# Debye temperature and density of crystals that contain carbon

Below are PBE values of Debye temperature and density for 12 crystals that contain carbon, obtained with SIESTA 5.4.2. The mean atomic mass is not a calculated result but follows from the formula.

| crystal | elastic Debye temperature (K) | mean atomic mass (u) | density (g/cm³) |
|---|---|---|---|
| SiC (rock salt) | 1140 | 20.0 | 3.95 |
| Sc2CN (P4/mmm) | 759 | 29.0 | 3.95 |
| Sc3AlC (Pm-3m) | 643 | 34.8 | 3.14 |
| Hf2TiCN2 (P-3m1) | 589 | 74.1 | 10.78 |
| Sc3GaC (Pm-3m) | 583 | 43.3 | 3.99 |
| ScZrRu6C2 (P4/mmm) | 560 | 76.7 | 9.29 |
| Hf4C3N (Pm-3m) | 549 | 95.5 | 12.79 |
| HfC (rock salt) | 539 | 95.3 | 12.52 |
| Hf4CN3 (Pm-3m) | 527 | 96.0 | 13.29 |
| WMoCO (P3m1) | 392 | 77.0 | 10.36 |
| TaC (zinc blende) | 369 | 96.5 | 11.39 |
| La3AlC (Pm-3m) | 281 | 91.1 | 5.28 |

Extremes of Debye temperature: SiC at 1140 K and La3AlC at 281 K. A higher Debye temperature tends to go with a lower mean atomic mass. Hf4C3N and WMoCO run against this trend. The Debye temperature of Hf4C3N is higher (549 K against 392 K), but its mean atomic mass is higher (95.5 u against 77.0 u). Likewise, the higher Debye temperature of Hf4CN3 relative to La3AlC (527 K vs. 281 K) coincides with a higher mean atomic mass (96.0 u vs. 91.1 u). Similar Debye temperature (589 K for Hf2TiCN2, 583 K for Sc3GaC) does not imply similar mean atomic mass here: 74.1 u against 43.3 u. Densities from PBE are usually slightly too low, since its volumes are slightly larger than measured.